Table 1 gives calculated values of maximum atomic spin moments for 15 crystals that contain molybdenum. The calculations used LDA and were run in Quantum ESPRESSO. The atomic positions and cell shapes had been optimised with rev-vdW-DF2 in advance. Unlike the other columns, the mean atomic mass comes from the formula alone.

| crystal | structure | mean atomic mass (u) | max. spin moment of an atom (μB) |
|---|---|---|---|
| MoSbF | P-6m2 | 78.90 | 1.276 |
| VMoSe2S2 | P3m1 | 61.49 | 0.319 |
| VMoSe2S2 | P-6m2 | 61.49 | 0.041 |
| VMoTe4 | P-6m2 | 109.55 | 0.669 |
| ReMoSe4 | P-6m2 | 99.67 | 0.000 |
| V2WMoTe8 | P-6m2 | 116.87 | 0.704 |
| MoTe2 | Pa-3 | 117.05 | 1.316 |
| MoBiF | P-6m2 | 107.98 | 1.335 |
| VMoTeSe2S | P3m1 | 77.42 | 0.581 |
| VMoTe2Se2 | P3m1 | 93.34 | 0.588 |
| V2WMoS8 | P-6m2 | 53.18 | 0.005 |
| MoCl3 | C2/m | 50.58 | 0.283 |
| ReMoS4 | P-6m2 | 68.40 | 0.001 |
| VMoO5 | P4/n | 32.41 | 0.003 |
| VMoS4 | P-6m2 | 45.86 | 0.005 |

Where the mean atomic mass is higher, the maximum atomic spin moment is usually larger as well. A counterexample is found in ReMoSe4 and MoCl3. With 99.67 u against 50.58 u, ReMoSe4 has the higher mean atomic mass. With 0.000 μB against 0.283 μB, its maximum atomic spin moment is still smaller than that of MoCl3. A mean maximum atomic spin moment of 0.159 μB is found for the 6 crystals that contain sulfur. The other crystals give a mean of 0.686 μB.